# Films that contain selenium and their calculated electron affinity, band gap and ionisation energy

Let's start with the table. It holds the electron affinity, band gap and ionisation energy of 14 films that contain selenium, all computed with LDA in SIESTA. Before any of this, the structures had already been relaxed with PBE.

```json
[
  {"crystal": "Pb2SeS(11-20)", "crystal structure": "R-3m", "film": "4.3 Å", "electron affinity (eV)": 3.3, "band gap (eV)": 1.596, "ionisation energy (eV)": 4.939},
  {"crystal": "Pb6Te2SeS3(110)", "crystal structure": "P2/m", "film": "7.6 Å", "electron affinity (eV)": 4.3, "band gap (eV)": 0.667, "ionisation energy (eV)": 4.989},
  {"crystal": "NaBiSe2(001)", "crystal structure": "Fd-3m", "film": "12.1 Å", "electron affinity (eV)": 3.7, "band gap (eV)": 1.431, "ionisation energy (eV)": 5.163},
  {"crystal": "ZnHg2Te2Se(100)", "crystal structure": "I-4m2", "film": "4.5 Å", "electron affinity (eV)": 4.0, "band gap (eV)": 1.436, "ionisation energy (eV)": 5.482},
  {"crystal": "Ge4Se5S3(100)", "crystal structure": "C2", "film": "10.2 Å", "electron affinity (eV)": 4.5, "band gap (eV)": 1.197, "ionisation energy (eV)": 5.732},
  {"crystal": "AlInCu2Se4(11-20)", "crystal structure": "P-3m1", "film": "7.9 Å", "electron affinity (eV)": 4.2, "band gap (eV)": 1.615, "ionisation energy (eV)": 5.771},
  {"crystal": "Zn4CdSe5(100)", "crystal structure": "I-4m2", "film": "4.1 Å", "electron affinity (eV)": 3.5, "band gap (eV)": 2.346, "ionisation energy (eV)": 5.886},
  {"crystal": "Li3PSe2S2(100)", "crystal structure": "P-42_1m", "film": "12.3 Å", "electron affinity (eV)": 3.9, "band gap (eV)": 1.966, "ionisation energy (eV)": 5.900},
  {"crystal": "Mg4Te3Se(010)", "crystal structure": "Cm", "film": "6.8 Å", "electron affinity (eV)": 3.4, "band gap (eV)": 2.558, "ionisation energy (eV)": 5.923},
  {"crystal": "ZnSe(10-10)", "crystal structure": "wurtzite", "film": "3.5 Å", "electron affinity (eV)": 3.4, "band gap (eV)": 2.502, "ionisation energy (eV)": 5.927},
  {"crystal": "ZnHg2SeS2(11-20)", "crystal structure": "P3m1", "film": "8.3 Å", "electron affinity (eV)": 4.8, "band gap (eV)": 1.179, "ionisation energy (eV)": 5.958},
  {"crystal": "GeSe2(110)", "crystal structure": "I-42d", "film": "8.6 Å", "electron affinity (eV)": 4.7, "band gap (eV)": 1.405, "ionisation energy (eV)": 6.078},
  {"crystal": "Zn3Se2S(11-20)", "crystal structure": "P3m1", "film": "6.0 Å", "electron affinity (eV)": 3.9, "band gap (eV)": 2.219, "ionisation energy (eV)": 6.119},
  {"crystal": "Cd2SeS(11-20)", "crystal structure": "P3m1", "film": "4.3 Å", "electron affinity (eV)": 3.9, "band gap (eV)": 2.383, "ionisation energy (eV)": 6.301}
]
```

If you sort by band gap, the electron affinity tends to drop as you go along. It is a tendency, not a strict rule. Not every pair fits. For Cd2SeS(11-20) the band gap is 2.383 eV and for Pb2SeS(11-20) it is 1.596 eV, so Cd2SeS(11-20) is ahead there. Its electron affinity, however, is larger: 3.9 eV for Cd2SeS(11-20), 3.3 eV for Pb2SeS(11-20). The electron affinity spans from 3.3 eV for Pb2SeS(11-20) up to 4.8 eV for ZnHg2SeS2(11-20). Take Pb2SeS(11-20) and AlInCu2Se4(11-20), with band gap values of 1.596 eV and 1.615 eV. Those are nearly the same, but the electron affinity comes out as 3.3 eV for Pb2SeS(11-20) and 4.2 eV for AlInCu2Se4(11-20).